## Mean nearest-neighbour distance and density of crystals of space group R3m

For 9 crystals of space group R3m we calculated mean nearest-neighbour distance and density with PW91, using SIESTA 5.4.2, and collected the results in the table. The mean atomic mass is not a result of the calculations. It follows directly from the formula.

| crystal | mean atomic mass (u) | mean nearest-neighbour distance (Å) | density (g/cm³) |
|---|---|---|---|
| GaIn3As3P | 84 | 2.60 | 5.01 |
| ZnCdTe2 | 108 | 2.75 | 5.37 |
| Ti4VCN4 | 31 | 2.11 | 5.40 |
| CrTlS2 | 80 | 2.60 | 5.97 |
| TiCrAsC | 47 | 2.19 | 6.14 |
| CdHg4S5 | 108 | 2.56 | 6.85 |
| Hg2AsBr | 139 | 2.64 | 7.42 |
| ZnInTlO4 | 64 | 2.11 | 7.44 |
| TaAlWC | 101 | 2.32 | 11.70 |

There is a tendency for the mean nearest-neighbour distance to be larger in crystals whose mean atomic mass is higher. Compare TaAlWC with CrTlS2. With 101 u, TaAlWC has a higher mean atomic mass than CrTlS2 (80 u), and still its mean nearest-neighbour distance of 2.32 Å is smaller than that of CrTlS2, which is 2.60 Å.